### Table of mean nearest-neighbour distance and density, crystals of space group Pm-3m

Calculations with RPBE in SIESTA 5.4.2 gave mean nearest-neighbour distance and density for 15 crystals of space group Pm-3m. The results are listed below. The mean atomic mass follows directly from the formula. It was not calculated.

| crystal | mean nearest-neighbour distance (Å) | density (g/cm³) | mean atomic mass (u) |
|---|---|---|---|
| Mg3ZnO4 | 2.166 | 4.13 | 25.29 |
| MgZn3O4 | 2.180 | 5.70 | 35.56 |
| ZrTi3N4 | 2.193 | 5.72 | 36.36 |
| Ti3AlN | 2.252 | 4.26 | 36.92 |
| Sc3GaC | 2.448 | 3.89 | 43.32 |
| Cr3GaN | 2.086 | 6.96 | 47.94 |
| Ba3SrO4 | 2.786 | 5.41 | 70.45 |
| La4AsN3 | 2.820 | 6.23 | 84.07 |
| Cs3SF | 3.154 | 3.78 | 89.96 |
| La3AlN | 2.787 | 5.58 | 91.54 |
| La3ScN | 2.834 | 5.51 | 95.14 |
| La4As3N | 3.044 | 5.85 | 99.30 |
| La3InN | 2.814 | 6.45 | 109.11 |
| Sb | 3.137 | 6.55 | 121.76 |
| Bi | 3.311 | 9.56 | 208.98 |

Where the mean atomic mass is higher, the mean nearest-neighbour distance is mostly larger too. La3InN and Cs3SF break the trend. The mean atomic mass is higher for La3InN (109.11 u) than for Cs3SF (89.96 u). The mean nearest-neighbour distance is smaller for La3InN (2.814 Å) than for Cs3SF (3.154 Å). Cr3GaN and ZrTi3N4 form a further exception. Cr3GaN has the higher mean atomic mass (47.94 u, with 36.36 u for ZrTi3N4). Its mean nearest-neighbour distance is nevertheless smaller (2.086 Å, with 2.193 Å for ZrTi3N4). The mean nearest-neighbour distance is largest for Bi (3.311 Å) and smallest for Cr3GaN (2.086 Å).